### Volume per atom and density of crystals that contain copper

Table 1 gives calculated values of volume per atom and density for 9 crystals that contain copper. The calculations used PBE and were run in VASP. The column of mean atomic masses is derived from the formulas, not from the calculations.

```
crystal  structure  volume per atom (Å³)  density (g/cm³)  mean atomic mass (u)
LaCuIr4      F-43m                  17.8             15.1                 161.9
Cu2W         Pn-3m                  27.3              6.3                 103.6
CuRu     rock salt                  14.8              9.2                  82.3
Cu4Mo       P6/mmm                  14.4              8.1                  70.0
Cd2CuB2     P6/mmm                  18.0              5.7                  62.0
NaCu       WC type                  17.8              4.0                  43.3
Al2Cu           P1                  14.7              4.4                  39.2
Cu2H3       P6/mmm                   9.2              4.7                  26.0
NaCuH3      P4/mmm                   8.6              3.4                  17.9
```

In most cases, a higher mean atomic mass goes with a larger volume per atom. The trend does not hold for CuRu relative to Cd2CuB2. The mean atomic mass is higher for CuRu (82.3 u) than for Cd2CuB2 (62.0 u). The volume per atom of CuRu (14.8 Å³) is nonetheless smaller than that of Cd2CuB2 (18.0 Å³). Cu2W shows the largest volume per atom in the table, with 27.3 Å³. NaCuH3 lies at the other end, with 8.6 Å³.